**Crystals that contain selenium: densities of states near the Fermi level**

I ran 14 crystals that contain selenium through GPAW at the r2SCAN level. The table gives their densities of states near the Fermi level. The structures were relaxed with PBE before these calculations. I didn't calculate the mean atomic mass. It's taken from the formula of each crystal.

| crystal | structure | mean atomic mass (u) | DOS within 0.2 eV of the Fermi level (states/eV per atom) |
|---|---|---|---|
| RbHgSe | Cmcm | 122 | 1.14 |
| CdSnSeS | Pmm2 | 86 | 0.13 |
| Cd2BiAsSe6 | P31m | 98 | 0.66 |
| Hg2SeS | R-3m | 128 | 0.41 |
| KLaRu2Se6 | P4/mmm | 85 | 0.55 |
| FeSe | wurtzite | 67 | 0.90 |
| LaSe | rock salt | 109 | 0.60 |
| CdPbSeS | Pmm2 | 108 | 0.03 |
| TaNbSe3 | P2_1/m | 102 | 0.39 |
| Cd2SnTeSe2 | P3m1 | 105 | 0.10 |
| LiBiSe3 | R-3c | 91 | 0.57 |
| Zn2SeS | R-3m | 60 | 0.13 |
| Zr3Se | P6_322 | 88 | 0.64 |
| Ga2SeO2 | I4/mmm | 50 | 0.18 |

The density of states near the Fermi level ranges from 0.03 states/eV per atom for CdPbSeS to 1.14 states/eV per atom for RbHgSe. In this set, mean atomic mass and density of states near the Fermi level look unrelated. The 4 crystals that contain sulfur have a mean density of states near the Fermi level of 0.17 states/eV per atom. The others average 0.57 states/eV per atom.